Computed density and mean nearest-neighbour distance in crystals of four elements

The table below lists the density and mean nearest-neighbour distance of 21 crystals of four elements, which I calculated with r2SCAN in the unnamed code. The mean atomic mass in the table is not a result of the calculations. It follows directly from the formula.

| crystal | density (g/cm³) | mean atomic mass (u) | mean nearest-neighbour distance (Å) |
|---|---|---|---|
| Y3ScPt4Bi4 (P-43m) | 10.87 | 160.66 | 2.8546 |
| GaAuPdSb (P3m1) | 10.36 | 123.72 | 2.6749 |
| CdHg2Se2S (Cmc2_1) | 6.93 | 117.27 | 2.5928 |
| Ni2CuPdSn4 (P2/m) | 8.71 | 95.27 | 2.5955 |
| Ga2InBSb4 (P3m1) | 5.66 | 94.01 | 2.5446 |
| TaWMoP3 (P-6m2) | 10.31 | 92.28 | 2.4706 |
| HgSnCO (R3m) | 8.66 | 86.83 | 2.0882 |
| Ta3Nb3C2N4 (Cm) | 11.58 | 75.13 | 2.1955 |
| HfNbCN (R3m) | 10.72 | 74.35 | 2.2422 |
| InCuSeS (P1) | 5.25 | 72.35 | 2.3763 |
| Zn3Cd2SeS4 (R3m) | 4.65 | 62.82 | 2.3946 |
| Al6NiRh3Ru2 (Pmmm) | 7.79 | 60.95 | 2.5344 |
| TaAg2AsO6 (R-3) | 8.61 | 56.76 | 1.9725 |
| Sr2TiPbO6 (P4mm) | 6.34 | 52.63 | 2.0799 |
| Sr3Zr2RuO9 (P4/mmm) | 5.62 | 46.02 | 2.1851 |
| Co2PdRuSi8 (Pmmm) | 5.52 | 45.84 | 2.3210 |
| Ba2SrFe3O9 (P-3m1) | 6.27 | 44.92 | 2.1104 |
| CuAgSi4P6 (Cm) | 3.49 | 39.13 | 2.2502 |
| Na2Nb2S3O3 (R3) | 3.75 | 37.60 | 2.1613 |
| AlGa3B2P6 (Cm) | 3.57 | 36.97 | 2.1340 |
| Li2GaInO4 (C2/m) | 5.49 | 32.80 | 2.0387 |

Where the mean nearest-neighbour distance is larger, the mean atomic mass is mostly higher as well. Compare Co2PdRuSi8 and HgSnCO. The mean nearest-neighbour distance is 2.3210 Å for Co2PdRuSi8 and 2.0882 Å for HgSnCO, the mean atomic mass 45.84 u and 86.83 u. Here the crystal with the larger mean nearest-neighbour distance has the lower mean atomic mass, contrary to the trend. Of the crystals in the table, Y3ScPt4Bi4 has the largest mean nearest-neighbour distance (2.8546 Å) and TaAg2AsO6 the smallest (1.9725 Å).